# Calculated values of bulk modulus, density and mean nearest-neighbour distance for crystals of space group Cm that contain arsenic

We calculated the bulk modulus, density and mean nearest-neighbour distance of 6 crystals of space group Cm that contain arsenic with PET-OMAD-S in UPET 0.3.1. The table reports the results. The mean atomic mass is not a result of the calculations. It follows directly from the formula.

| crystal | bulk modulus (GPa) | mean atomic mass (u) | density (g/cm³) | mean nearest-neighbour distance (Å) |
|---|---|---|---|---|
| AlGa2In3As6 | 58.2 | 80.0 | 5.225 | 2.50 |
| Ga3InSbAs3 | 55.2 | 83.8 | 5.457 | 2.50 |
| AlGa2As3 | 64.7 | 65.2 | 4.749 | 2.45 |
| Al3Ga3Sb2As3P | 61.6 | 65.8 | 4.530 | 2.45 |
| Al7InSb2As2P4 | 66.0 | 51.3 | 3.605 | 2.43 |
| Al4SbAsP2 | 68.9 | 45.8 | 3.309 | 2.42 |

Among these crystals, Al4SbAsP2 reaches the highest bulk modulus. The crystal with the lowest bulk modulus is Ga3InSbAs3. The order by bulk modulus is the exact reverse of the order by mean atomic mass. Of the crystals in the table, 3 contain phosphorus. Their bulk modulus averages 65.5 GPa, against 59.4 GPa for the others.